In this example we computed the electron affinity, ionisation energy and minimum direct gap of 9 films that contain oxygen. Every calculation used WC and was run in SIESTA. As a first step, done beforehand, the crystal structures had been relaxed with PBE.

| crystal | crystal structure | film | electron affinity (eV) | ionisation energy (eV) | minimum direct gap (eV) |
|---|---|---|---|---|---|
| SrCuO2(001) | Cmcm | 4.0 Å | 3.66 | 4.0 | 0.46 |
| HgSnCO(11-20) | R3m | 10.9 Å | 4.60 | 5.0 | 0.42 |
| GaInO3(0001) | R-3 | 4.8 Å | 4.05 | 5.3 | 1.31 |
| MgZn2HgO4(11-20) | P3m1 | 6.7 Å | 4.25 | 5.4 | 1.10 |
| Mg3ZnO4(11-20) | P3m1 | 6.6 Å | 2.94 | 5.4 | 2.47 |
| LaClO(100) | P4/nmm | 10.3 Å | 1.48 | 5.6 | 4.27 |
| ZrO2(100) | P4_2/nmc | 3.6 Å | 2.67 | 6.2 | 3.67 |
| ZrHfO4(100) | P2_1 | 5.1 Å | 3.79 | 7.2 | 3.47 |
| SiGeO4(100) | Cmmm | 12.3 Å | 5.64 | 8.0 | 2.39 |

The minimum direct gap was largest for LaClO(100) at 4.27 eV and smallest for HgSnCO(11-20) at 0.42 eV. Next we compared the ionisation energy with the minimum direct gap. Crystals with a higher ionisation energy mostly had a larger minimum direct gap as well, though not in every case. The trend did not hold for every pair. SiGeO4(100) had the higher ionisation energy (8.0 eV against 5.6 eV), yet its minimum direct gap (2.39 eV) was smaller than that of LaClO(100) (4.27 eV).